For 7 crystals that contain oxygen we have calculated the minimum direct gap and effective hole mass with PBE, using VASP, and the results are collected in the following table. A word on the structures: they were relaxed with r2SCAN before the calculations reported here. The mean atomic mass in the table is not a result of the calculations. It follows directly from the formula.

| crystal | minimum direct gap (eV) | hole mass (mₑ) | mean atomic mass (u) |
|---|---|---|---|
| Ti2Pb3O7 (I4/mmm) | 1.9 | 0.466 | 69 |
| Hf2Pb3O7 (I4/mmm) | 2.1 | 0.549 | 91 |
| Zr2Pb3O7 (I4/mmm) | 2.1 | 0.552 | 76 |
| Zr3TiO8 (P4/mmm) | 1.5 | 0.642 | 37 |
| Zr4HfO10 (R-3m) | 3.8 | 0.715 | 47 |
| Zr3SiO8 (P4/mmm) | 0.7 | 1.076 | 36 |
| Mg6ZnO7 (R-3m) | 3.6 | 1.591 | 23 |

As a broad tendency, the crystals with the larger effective hole mass are those with the lower mean atomic mass, but the tendency admits exceptions. Compare Hf2Pb3O7 with Ti2Pb3O7. The effective hole mass is 0.549 mₑ for Hf2Pb3O7 and 0.466 mₑ for Ti2Pb3O7, so that of Hf2Pb3O7 is larger. Even so, the mean atomic mass of Hf2Pb3O7, 91 u, is higher than that of Ti2Pb3O7, 69 u. Along the series Ti2Pb3O7 0.466 mₑ, Zr2Pb3O7 0.552 mₑ, Hf2Pb3O7 0.549 mₑ, in which a single element moves down its group, the effective hole mass does not change monotonically. Of all the crystals in the table, Mg6ZnO7 has the largest effective hole mass, 1.591 mₑ, and Ti2Pb3O7 the smallest, 0.466 mₑ.